### Notes on gap between filled and empty levels, change in volume per atom, substitution energy and distance to the site's neighbours of carbon-doped crystals that contain nitrogen

I ran r2SCAN+rVV10 calculations in the unnamed code for 8 carbon-doped crystals that contain nitrogen and collected their gap between filled and empty levels, change in volume per atom, substitution energy and distance to the site's neighbours in the table below.

| crystal | crystal structure | defect | gap between filled and empty levels (eV) | change in volume (%) | substitution energy (eV) | mean distance to neighbours (Å) |
|---|---|---|---|---|---|---|
| BN | R3m | C-doped, cell of 64 atoms | 1.162 | 0.405 | 4.4 | 1.5063 |
| Si3N4 | P6_3/m | C-doped, cell of 42 atoms | 1.663 | 0.968 | 3.7 | 1.8080 |
| Si5GeN8 | Pm | C-doped, cell of 42 atoms | 1.298 | 0.889 | 3.5 | 1.8222 |
| CdSiN2 | Pna2_1 | C-doped, cell of 32 atoms | 0.537 | 0.951 | 3.6 | 1.8364 |
| GaAlN2 | P3m1 | C-doped, cell of 48 atoms | 0.000 | 0.537 | 4.1 | 1.9485 |
| AlGa5P3N3 | P3m1 | C-doped, cell of 48 atoms | 0.000 | −0.295 | 1.3 | 2.0172 |
| Sc3Ga2InN6 | Cm | C-doped, cell of 24 atoms | 0.000 | 1.071 | 4.1 | 2.2353 |
| Sc2InN3 | P-3m1 | C-doped, cell of 24 atoms | 0.000 | 1.028 | 4.2 | 2.2866 |

On the whole, the distance to the site's neighbours is smaller where the gap between filled and empty levels is larger. One pair that does not fit is C-doped Si3N4 (gap between filled and empty levels 1.663 eV, distance to the site's neighbours 1.8080 Å) and C-doped BN (gap between filled and empty levels 1.162 eV, distance to the site's neighbours 1.5063 Å). The gap between filled and empty levels of C-doped Si3N4 is larger, and still its distance to the site's neighbours is larger. Among the entries, 3 crystals contain silicon. Their mean gap between filled and empty levels is 1.166 eV, while the others average 0.232 eV.